## Computed Debye temperature, density, Poisson's ratio and Young's modulus of crystals that contain iron

We compute the Debye temperature, density, Poisson's ratio and Young's modulus of 8 crystals that contain iron with r2SCAN, using the unnamed code, and collect the results in the table.

| crystal | structure | elastic Debye temperature (K) | density (g/cm³) | Poisson's ratio | Young's modulus (GPa) |
|---|---|---|---|---|---|
| FeAs2 | Pnnm | 543 | 7.6 | 0.17 | 297.29 |
| FeS2 | Pnnm | 723 | 4.9 | 0.16 | 316.23 |
| Fe2Ni4Pt3 | C2/m | 338 | 13.6 | 0.34 | 203.03 |
| MnFePd6 | Fm-3m | 340 | 10.7 | 0.33 | 175.52 |
| V2Fe2BiSb | P-4m2 | 307 | 9.2 | 0.36 | 135.27 |
| Mn2FeP6C6 | P-31m | 430 | 2.8 | 0.35 | 81.85 |
| FeTe2 | Pnnm | 372 | 8.1 | 0.18 | 188.67 |
| Fe2Si3Ge | I4mm | 672 | 5.9 | 0.21 | 322.14 |

A higher density tends to go with a lower Debye temperature in this set. One exception involves Fe2Si3Ge and Mn2FeP6C6. The density of Fe2Si3Ge is higher (5.9 g/cm³ against 2.8 g/cm³), but its Debye temperature is higher (672 K against 430 K). The density ranges from 2.8 g/cm³ for Mn2FeP6C6 to 13.6 g/cm³ for Fe2Ni4Pt3.